# Calculated distance to the site's neighbours and gap between filled and empty levels of point defects in crystals that contain chlorine

For 10 point defects in crystals that contain chlorine we have calculated the distance to the site's neighbours and gap between filled and empty levels with rVV10, using the unnamed code, and the results are collected in the following table.

| crystal | crystal structure | defect | mean distance to neighbours (Å) | gap between filled and empty levels (eV) |
|---|---|---|---|---|
| Hg3Bi2S2Cl8 | C2/m | 25% Pb | 2.8857 | 0.000 |
| InCl | Cmcm | 25% Cd | 2.9968 | 0.000 |
| Sn2AsPCl2 | Pm | 12.5% S | 2.5917 | 0.000 |
| CrCl3 | R-3 | Co-doped, cell of 32 atoms | 2.2860 | 1.239 |
| MnCl2 | R-3m | O-doped, cell of 36 atoms | 1.9713 | 0.521 |
| BeCl2 | Ibam | Br-doped, cell of 30 atoms | 2.2033 | 5.866 |
| VClO | Pmmn | 12.5% Se, +1.5% biaxial strain in the (001) plane | 2.3642 | 0.000 |
| MoCl3 | C2/m | Se-doped, cell of 32 atoms | 2.4087 | 0.451 |
| MgCl2 | CdI2 type | S-doped, +1% biaxial strain in the (0001) plane, cell of 54 atoms | 2.5131 | 0.803 |
| PaCl5 | C2/c | 25% Hf | 2.5585 | 0.110 |

A larger distance to the site's neighbours mostly goes together with a smaller gap between filled and empty levels in this table, although some crystals depart from this. One departure from the rule is found in PaCl5 with 25% Hf, whose distance to the site's neighbours of 2.5585 Å is larger than the 2.3642 Å of VClO with 12.5% Se, while its gap between filled and empty levels of 0.110 eV is larger than the 0.000 eV of VClO with 12.5% Se.